Calculated data: lattice parameter a and density of 10 crystals of space group P-6. Method: PBE. Program: the unnamed code. Mean atomic mass does not depend on the calculations. The formula fixes it.

| crystal | a (Å) | mean atomic mass (u) | density (g/cm³) |
|---|---|---|---|
| V3Al3N8 | 8.0812 | 25 | 3.233 |
| Sc3V3N8 | 8.4645 | 29 | 3.233 |
| V3Ga3N8 | 8.2210 | 34 | 4.244 |
| V3In3N8 | 8.6626 | 44 | 4.738 |
| Ti3Co3Si2Ge | 6.0924 | 50 | 6.270 |
| Mn3Ni3GeP2 | 5.9751 | 53 | 7.340 |
| Ba3SrH6Se12N2 | 8.6025 | 62 | 4.196 |
| Mn3Ni3BiP2 | 6.2009 | 68 | 8.354 |
| Hf3Sn3N8 | 8.9333 | 72 | 6.918 |
| La3Mg3Ga2Tl | 7.7132 | 93 | 5.719 |

For V3Al3N8 3.233 g/cm³, V3Ga3N8 4.244 g/cm³, V3In3N8 4.738 g/cm³, only one element differs, going down its group. Each step raises the density. Density and mean atomic mass tend to rise together. Where the density is higher, the mean atomic mass is mostly higher. Mn3Ni3GeP2 goes against this: its density is higher than that of La3Mg3Ga2Tl (7.340 g/cm³ against 5.719 g/cm³), yet its mean atomic mass is lower (53 u against 93 u). Density is mean atomic mass over volume per atom. La3Mg3Ga2Tl has the heavier atoms, but its volume per atom of 26.89 Å³ exceeds the 11.95 Å³ of Mn3Ni3GeP2 by enough to make it less dense. Split the table by whether the crystals contain vanadium. The 4 that do have a mean density of 3.862 g/cm³. The others average 6.466 g/cm³.